# Density and mean nearest-neighbour distance of crystals of three elements

The table below lists the density and mean nearest-neighbour distance of 16 crystals of three elements, which I calculated with MACE-MPA-0 in MACE 0.3.16. The mean atomic mass was derived from the formula rather than from the runs.

| crystal | structure | mean atomic mass (u) | density (g/cm³) | mean nearest-neighbour distance (Å) |
|---|---|---|---|---|
| B4As3N | R3m | 35.3 | 4.8 | 1.9001 |
| MnGeO4 | Cmmm | 31.9 | 5.5 | 1.9064 |
| Ca2Co2O5 | P4/mmm | 30.9 | 4.3 | 2.0592 |
| Hf2GeO6 | P-3m1 | 58.4 | 9.4 | 2.1036 |
| HfTa3N4 | P-6m2 | 97.2 | 14.8 | 2.2154 |
| CoRuSi4 | C2/m | 45.4 | 5.4 | 2.3278 |
| Ag2GeS3 | Cmc2_1 | 64.1 | 4.6 | 2.3386 |
| Mn2AlAs3 | P-6m2 | 60.3 | 5.8 | 2.5560 |
| Ni9PdPt2 | P4/mmm | 85.4 | 11.6 | 2.5807 |
| Cd5SeS4 | Imm2 | 76.9 | 4.7 | 2.5858 |
| Ti2FePt3 | R-3m | 122.8 | 12.9 | 2.6330 |
| Nb6AuPt | Pm-3 | 118.7 | 11.1 | 2.6617 |
| WMoGe4 | Cmme | 95.1 | 10.1 | 2.7052 |
| Li2InAg | F-43m | 59.1 | 5.4 | 2.8653 |
| SrTiTe3 | P6_3/mmc | 103.7 | 5.7 | 2.9603 |
| TbInAu2 | Heusler | 166.9 | 12.8 | 3.0397 |

Of all the crystals in the table, TbInAu2 came out with the largest mean nearest-neighbour distance, 3.0397 Å, while B4As3N came out with the smallest mean nearest-neighbour distance, 1.9001 Å. Crystals with a larger mean nearest-neighbour distance mostly had a higher mean atomic mass as well. Li2InAg and HfTa3N4 did not fit this. The mean nearest-neighbour distance of Li2InAg was larger (2.8653 Å against 2.2154 Å), but its mean atomic mass was lower, 59.1 u against 97.2 u.